# Crystals that contain tellurium and their band gap and mean nearest-neighbour distance

This table collects calculated band gap and mean nearest-neighbour distance for 14 crystals that contain tellurium, obtained with PBE as implemented in VASP. Mean atomic masses were obtained from the formulas, not from the calculations.

| crystal | structure | band gap (eV) | mean nearest-neighbour distance (Å) | mean atomic mass (u) |
|---|---|---|---|---|
| MgPb2Te2Se | I4mm | 0.271 | 2.97 | 129 |
| Hg5PbTe5Se | P3m1 | 0.000 | 2.87 | 161 |
| LaCoTe | half-Heusler | 0.634 | 2.84 | 108 |
| ScGe2Bi3Te4Se4 | Pmm2 | 0.000 | 2.83 | 117 |
| Cd3Te2Se | C222 | 0.000 | 2.81 | 112 |
| Cd5HgTe3S3 | P3m1 | 0.000 | 2.65 | 103 |
| Zn2Pb2TeSe3 | Fmm2 | 0.525 | 2.65 | 114 |
| CdCu2GeTe4 | I-4 | 0.000 | 2.63 | 103 |
| SrAg4TeC | R3m | 0.000 | 2.62 | 94 |
| ZnCdTeSe | I-4m2 | 0.261 | 2.62 | 96 |
| ZnCd4Te2Se2S | Cm | 0.370 | 2.61 | 96 |
| Cd2TeO | P3m1 | 0.000 | 2.39 | 92 |
| Li2SnTeO6 | R3 | 1.768 | 1.97 | 36 |
| P2TeO8 | Pnnm | 0.000 | 1.59 | 29 |

Of all entries, MgPb2Te2Se has the largest mean nearest-neighbour distance (2.97 Å) and P2TeO8 the smallest (1.59 Å). There is a tendency for the mean atomic mass to be higher where the mean nearest-neighbour distance is larger.

This does not hold for LaCoTe and Zn2Pb2TeSe3. The mean nearest-neighbour distance of LaCoTe is larger (2.84 Å against 2.65 Å), while its mean atomic mass is lower (108 u against 114 u). Hg5PbTe5Se and LaCoTe have nearly the same mean nearest-neighbour distance (2.87 Å and 2.84 Å) but clearly different values of mean atomic mass (161 u and 108 u).